**Crystals of space group Cmmm that contain tungsten and their Young's modulus, Debye temperature, mean nearest-neighbour distance and formation energy**

This table covers 6 crystals of space group Cmmm that contain tungsten. Their Young's modulus, Debye temperature, mean nearest-neighbour distance and formation energy were calculated with PBE using GPAW.

\begin{tabular}{lrrrr}
\hline
crystal & Young's modulus (GPa) & elastic Debye temperature (K) & mean nearest-neighbour distance (Å) & formation energy (eV/atom) \\
\hline
HfW & 166.73 & 246.7 & 2.87 & 0.20 \\
NbW & 213.16 & 314.4 & 2.80 & -0.05 \\
TaW & 209.64 & 271.3 & 2.79 & -0.05 \\
WMo & 344.73 & 399.0 & 2.74 & 0.00 \\
ReW & 367.46 & 355.0 & 2.72 & 0.13 \\
VWSi2Ge2 & 333.37 & 552.0 & 2.62 & -0.19 \\
\hline
\end{tabular}

The mean nearest-neighbour distance and the Young's modulus mostly move in opposite directions in this table. Compared with TaW, NbW has a larger mean nearest-neighbour distance, 2.80 Å against 2.79 Å. Even so, its Young's modulus of 213.16 GPa is higher than that of TaW, 209.64 GPa.